Calculated elastic constant C13, formation energy and minimum direct gap for a set of crystals that contain lanthanum

We report the elastic constant C13, formation energy and minimum direct gap of 14 crystals that contain lanthanum. All values were obtained from PBE calculations performed with GPAW.

```
crystal	C13 (GPa)	formation energy (eV/atom)	minimum direct gap (eV)
La2AsClF2 (P4mm)	49.7	-2.797	0.328
La2TiPbO6 (R-3)	37.4	-2.769	2.200
NaCaLaBr6 (P312)	16.0	-2.005	3.639
La2LuYO6 (P3m1)	79.2	-3.395	4.229
LaYS3 (P3m1)	48.9	-2.083	2.250
LaYO3 (P3m1)	78.7	-3.430	4.427
NaCaLaI6 (P312)	12.8	-1.618	2.835
Li3LaSeC (P3m1)	18.2	-0.578	1.725
KLaHf2O6 (P4/mmm)	92.4	-3.223	3.619
Li3LaAsP (P3m1)	23.2	-1.025	0.909
LaTiBiO6 (P312)	81.6	-2.314	1.918
RbLaCl4 (R-3m)	13.8	-2.318	4.050
La2Se2S (P-6m2)	12.6	-1.809	1.579
Li3LaBiP (P3m1)	21.3	-0.851	0.944
```

A higher formation energy is, for the most part, accompanied by a lower elastic constant C13. A counterexample is given by Li3LaSeC and La2Se2S. With a formation energy of -0.578 eV/atom, Li3LaSeC exceeds La2Se2S (-1.809 eV/atom) in this respect, but its elastic constant C13, 18.2 GPa, is higher than the 12.6 GPa found for La2Se2S. Of all entries, KLaHf2O6 shows the highest elastic constant C13, 92.4 GPa, whereas the elastic constant C13 of La2Se2S, 12.6 GPa, is the lowest. The comparison of LaTiBiO6 with RbLaCl4 is instructive: the formation energy is practically equal (-2.314 eV/atom versus -2.318 eV/atom), while the elastic constant C13 differs clearly (81.6 GPa versus 13.8 GPa).